# Crystals of three elements: minimum direct gaps

The table holds minimum direct gaps for 11 crystals of three elements. The values come from HSE06 calculations run in VASP. Before these calculations, each structure was relaxed with r2SCAN. Mean atomic mass comes from the formula alone, not from the calculations.

| crystal | structure | mean atomic mass (u) | minimum direct gap (eV) |
|---|---|---|---|
| ZrSi3O8 | C2/m | 25 | 4.864 |
| TiSnS4 | I-4 | 49 | 2.295 |
| Sc3AlN4 | R-3m | 27 | 2.661 |
| Na2Sb4O11 | R-3c | 42 | 2.766 |
| Ga3In2P5 | I-4m2 | 59 | 1.938 |
| In4Sb3P | P-43m | 107 | 0.336 |
| CaLa2S4 | I-42d | 64 | 3.115 |
| Na3TlF6 | Fm-3m | 39 | 5.410 |
| CsNa2Bi | Heusler | 97 | 0.538 |
| TiSnO4 | Cmmm | 38 | 3.380 |
| ScNbO4 | P-4m2 | 34 | 3.552 |

Of all entries, Na3TlF6 has the largest minimum direct gap, at 5.410 eV, and In4Sb3P the smallest, at 0.336 eV. The tendency is clear but not strict: a larger minimum direct gap usually means a lower mean atomic mass. Na3TlF6 and Sc3AlN4 do not fit. The minimum direct gap is larger for Na3TlF6 (5.410 eV against 2.661 eV), while the mean atomic mass of Na3TlF6 is higher (39 u against 27 u).